Using VASP 6.6.1 at the PBE0 level, I obtained the minimum direct gaps of 12 crystals that contain titanium, as listed below. Before these calculations, I relaxed the crystal structures with LDA. The mean atomic mass is not a result of my calculations. It follows directly from the formula.

```
crystal            structure  minimum direct gap (eV)  mean atomic mass (u)
TiGeC2                P6_3mc                    2.943                 36.13
TiSi7C8                 P3m1                    3.002                 21.28
ZrTiMn2O6                 R3                    3.409                 34.50
HfTiMn2O6                 R3                    3.513                 43.22
BaTiO3                  Amm2                    4.401                 46.64
SrTiO3      cubic perovskite                    4.410                 36.70
ZrTiO4                  Cmmm                    4.686                 33.85
HfTiO4                 I-4m2                    4.898                 48.39
BaSrHfTiO6              Pmm2                    4.976                 54.73
BaSrTiSnO6              Pmm2                    5.665                 48.75
Mg2TiO4               P4_122                    5.991                 22.92
TiSi2O6                 C222                    6.987                 22.23
```

I find the largest minimum direct gap for TiSi2O6 (6.987 eV) and the smallest for TiGeC2 (2.943 eV). No clear tendency links the minimum direct gap to the mean atomic mass among these crystals.